**Calculated gap between filled and empty levels and maximum atomic spin moment for point defects in crystals that contain aluminium**

The following gap between filled and empty levels and maximum atomic spin moment of 8 point defects in crystals that contain aluminium were calculated with GPAW at the PW91 level. The geometries were relaxed with PBE prior to these calculations.

| crystal | crystal structure | defect | gap between filled and empty levels (eV) | max. spin moment of an atom (μB) |
|---|---|---|---|---|
| AlGaSbAs | R3m | Al-on-As antisite, cell of 28 atoms | 0.000 | 0.0 |
| Al3GaB2N6 | Cm | Al interstitial, cell of 37 atoms | 0.161 | 0.1 |
| Al3GaO6 | R-3 | Al vacancy (site 2 of 2), cell of 39 atoms | 0.022 | 0.3 |
| AlGa4As4P | R3m | Ga vacancy (site 3 of 4), cell of 29 atoms | 0.000 | 0.1 |
| Al2AsP | P-4m2 | Ti-doped, cell of 32 atoms | 0.000 | 0.7 |
| Ga3AlN4 | Cm | Ga vacancy (site 3 of 6), cell of 31 atoms | 0.037 | 0.3 |
| AlF3 | Cmcm | Sn-doped, cell of 24 atoms | 0.186 | 0.4 |
| GaAlN2 | P3m1 | Al vacancy, cell of 35 atoms | 0.255 | 0.2 |

Sorting by maximum atomic spin moment does not bring the gaps between filled and empty levels into any clear order. For the 3 crystals that contain arsenic, the mean gap between filled and empty levels comes to 0.000 eV, while the other crystals give 0.132 eV.